## Calculated density, formation energy and electronic permittivity for crystals that contain bromine

This table contains calculated values of density, formation energy and electronic permittivity for 14 crystals that contain bromine. The calculations used r2SCAN and were carried out in the unnamed plane-wave code. Mean atomic masses are obtained from the formulas, not from the calculations.

```
crystal,structure,mean atomic mass (u),density (g/cm³),formation energy (eV/atom),electronic relative permittivity
Ag4BrCl3,Pm-3m,77,5.808,-0.6144,4.692
K2BrClO6,R3m,29,2.889,-0.7449,2.532
Cs3RbPb4Br12,Pm,114,4.979,-1.6072,3.649
BiBrO,Pnma,102,7.521,-1.2180,5.745
LiCuIBr,P3m1,69,4.306,-1.0396,3.954
KBrO3,R3m,33,3.279,-0.7029,2.757
CsBa2AsBr2,P-6m2,107,4.291,-1.9097,4.373
Cd3Br2Cl2F2,Fmmm,67,3.915,-1.5205,2.859
Ag4Br3Cl,P-43m,88,4.971,-0.5338,3.874
Cs2Sn2Br5Cl,Pmc2_1,94,4.243,-1.4937,3.720
Mg2BrCl3,P-6m2,39,2.433,-1.8631,2.687
K4BrCl3,R-3m,43,2.200,-2.1952,2.303
RbBrO3,R3m,43,3.942,-0.7170,2.736
Bi4IBr3O4,Pm,106,7.474,-1.1669,6.018
```

Electronic permittivity ranges from 2.303 for K4BrCl3 to 6.018 for Bi4IBr3O4. On the whole, density follows electronic permittivity. Entries with a higher electronic permittivity mostly show a higher density. CsBa2AsBr2 and Cs3RbPb4Br12 deviate from this tendency. CsBa2AsBr2 has the higher electronic permittivity of the two (4.373 against 3.649), yet its density is lower than that of Cs3RbPb4Br12 (4.291 g/cm³ against 4.979 g/cm³). Of the crystals in the table, 3 contain potassium. Their mean electronic permittivity is 2.531, compared with 4.028 for the others.